# Crystals of space group Imm2: mean nearest-neighbour distance and transverse speed of sound

This table lists 15 crystals of space group Imm2 with their mean nearest-neighbour distance and transverse speed of sound. All values were calculated with PET-MAD-S 1.6 in UPET.

| crystal | mean nearest-neighbour distance (Å) | transverse speed of sound (km/s) |
|---|---|---|
| Cu2SiSeS2 | 2.21 | 2.7 |
| Zr3Hf2SiCN3 | 2.30 | 3.8 |
| Si4GePb | 2.44 | 2.9 |
| In5Sb3P2 | 2.64 | 2.1 |
| Ga3AsN2 | 2.05 | 3.4 |
| Ga4InSb3P2 | 2.48 | 2.5 |
| Al3AsPN | 2.19 | 4.3 |
| Al4GaAs2P3 | 2.39 | 3.7 |
| GaInBSb3 | 2.53 | 2.3 |
| TaNbSb2 | 2.80 | 2.3 |
| GaB2P3 | 2.03 | 5.3 |
| AlW2Mo | 2.67 | 2.9 |
| TiAg3 | 2.80 | 1.9 |
| In2BAsN2 | 1.86 | 2.7 |
| Al6BAs6P | 2.38 | 3.6 |

On the whole, transverse speed of sound and mean nearest-neighbour distance move in opposite directions: where the transverse speed of sound is higher, the mean nearest-neighbour distance tends to be smaller. Against this tendency, Al4GaAs2P3 has a higher transverse speed of sound than In2BAsN2 (3.7 km/s against 2.7 km/s) but a larger mean nearest-neighbour distance (2.39 Å against 1.86 Å). In the comparison of Zr3Hf2SiCN3 with Ga3AsN2, the tendency breaks down as well. The transverse speed of sound is higher for Zr3Hf2SiCN3 (3.8 km/s) than for Ga3AsN2 (3.4 km/s), but the mean nearest-neighbour distance of Zr3Hf2SiCN3, 2.30 Å, is larger than the 2.05 Å found for Ga3AsN2.